Below are the Young's modulus and mean nearest-neighbour distance of 15 crystals of two elements. All values come from calculations with SevenNet-l3i5 in SevenNet.

```
crystal    structure  Young's modulus (GPa)  mean nearest-neighbour distance (Å)
Au2Se3          Fdd2                   24.4                                 2.53
Ge3Pb           P3m1                   37.5                                 2.58
GeSn            Pmma                   39.3                                 2.59
InAs     zinc blende                   55.9                                 2.68
Al3Cu5         P-6m2                   70.4                                 2.41
Au3Pt     Cu3Au type                   82.0                                 2.91
La2O3          P-3m1                   87.2                                 2.44
TiMo7           Cmmm                  103.7                                 2.72
InN        NiAs type                  104.3                                 2.39
MnCu3     Cu3Au type                  108.8                                 2.61
NiP2            C2/c                  128.5                                 2.20
TaAs          I4_1md                  192.8                                 2.63
Ni3Si     Cu3Au type                  210.9                                 2.47
MnFe6           C2/m                  259.2                                 2.41
ZrIr3     Cu3Au type                  275.6                                 2.82
```

The largest mean nearest-neighbour distance in the table belongs to Au3Pt (2.91 Å), the smallest to NiP2 (2.20 Å). In this table, the mean nearest-neighbour distance and the Young's modulus show no clear relation. Nearly equal in mean nearest-neighbour distance, at 2.39 Å and 2.41 Å, InN and MnFe6 still differ clearly in Young's modulus, at 104.3 GPa and 259.2 GPa.